Listed here are 17 crystals of space group P3m1 that contain nitrogen with their transverse speed of sound and lattice parameter a, each obtained from a PBEsol calculation in VASP 6.6.1.

```
crystal,transverse speed of sound (km/s),a (Å)
NbVCN,4.653,2.884
TiCrN,4.752,2.887
TiWN,3.552,2.980
TiMoN,4.256,2.994
HfNbCN,3.899,3.051
AlBPN,6.178,3.155
Ti3AlN4,3.784,3.201
Hf2NbC2N,4.081,3.204
ScAl2GaN4,4.285,3.215
ScAl2N3,4.259,3.235
ZrHf2C2N,4.208,3.249
Ga2InN3,3.514,3.290
AlGa5As2N4,3.170,3.399
GaIn2N3,3.026,3.411
InBAsN,3.286,3.434
Al2GaP2N,3.978,3.600
In3SbPN,1.951,4.034
```

The highest transverse speed of sound in the table belongs to AlBPN, at 6.178 km/s, and the lowest to In3SbPN, at 1.951 km/s. Crystals with a higher transverse speed of sound mostly have a smaller lattice parameter a, though not in every case. The trend does not hold for ScAl2N3 and TiWN. Although ScAl2N3 has the higher transverse speed of sound (4.259 km/s against 3.552 km/s), its lattice parameter a is larger: 3.235 Å against 2.980 Å. For the rest of the table the mean transverse speed of sound is 4.235 km/s, whereas the 4 crystals that contain indium average 2.944 km/s.